**Calculated electron affinity and minimum direct gap of films that contain nitrogen**

We calculate the electron affinity and minimum direct gap of 9 films that contain nitrogen with PBEsol, using VASP 6.6.1, and collect the results in the table below.

| crystal | crystal structure | film | electron affinity (eV) | minimum direct gap (eV) |
|---|---|---|---|---|
| Ga2InN3(110) | – | 10 Å, In at the surface | 4.590 | 0.2 |
| Al2GaN3(11-20) | P-3m1 | 8.7 Å | 4.133 | 0.6 |
| MgTiIn2N4(11-20) | P-6m2 | 8.8 Å | 4.046 | 0.4 |
| Ga3As2N(100) | Imm2 | 7.5 Å | 3.961 | 1.3 |
| Sc4AlN5(010) | Immm | 6.7 Å | 3.368 | 0.3 |
| MgSiN2(110) | I-42d | 8.2 Å | 2.824 | 2.7 |
| Ba9GaIn2N9(0001) | – | 8 Å, In at the surface | 2.486 | 0.8 |
| RbPC2N2(100) | – | 9 Å, P at the surface | 2.361 | 2.9 |
| Y2AlInN4(11-20) | P3m1 | 3.6 Å | 2.308 | 1.5 |

Ga2InN3(110) gives the largest electron affinity, 4.590 eV. At the other end, Y2AlInN4(11-20) gives 2.308 eV. In most cases a larger electron affinity comes with a smaller minimum direct gap.

A case that does not fit is the comparison of Al2GaN3(11-20) (electron affinity 4.133 eV, minimum direct gap 0.6 eV) with Sc4AlN5(010) (electron affinity 3.368 eV, minimum direct gap 0.3 eV), where the larger electron affinity is accompanied by a larger minimum direct gap. The mean electron affinity is 3.792 eV among the 4 crystals that contain gallium and 2.981 eV among the others.